Listed below are the minimum direct gap, estimated Vickers hardness and transverse speed of sound of 9 crystals that contain germanium. The numbers come from calculations with LDA as the method and CP2K 2026.2 as the code.

| crystal | minimum direct gap (eV) | estimated Vickers hardness (GPa) | transverse speed of sound (km/s) |
|---|---|---|---|
| GeC (P3m1) | 3.49 | 26 | 5.254 |
| Si3Ge (P-4m2) | 0.60 | 10 | 4.447 |
| Si3Ge (Cmcm) | 0.55 | 10 | 4.446 |
| Si3Ge (C2/m) | 0.81 | 10 | 4.441 |
| Si3Ge (P2/m) | 0.56 | 10 | 4.436 |
| Si5Ge3 (P-43m) | 0.42 | 10 | 4.161 |
| SiGe (zinc blende) | 2.13 | 9 | 3.925 |
| Si4GeSn (I-4m2) | 0.27 | 8 | 3.797 |
| Si5Ge3 (Amm2) | 0.53 | 7 | 3.565 |

Crystals with a higher estimated Vickers hardness tend to have a higher transverse speed of sound as well. Of all crystals in the table, GeC has the highest transverse speed of sound, at 5.254 km/s, and Si5Ge3 (Amm2) the lowest, at 3.565 km/s.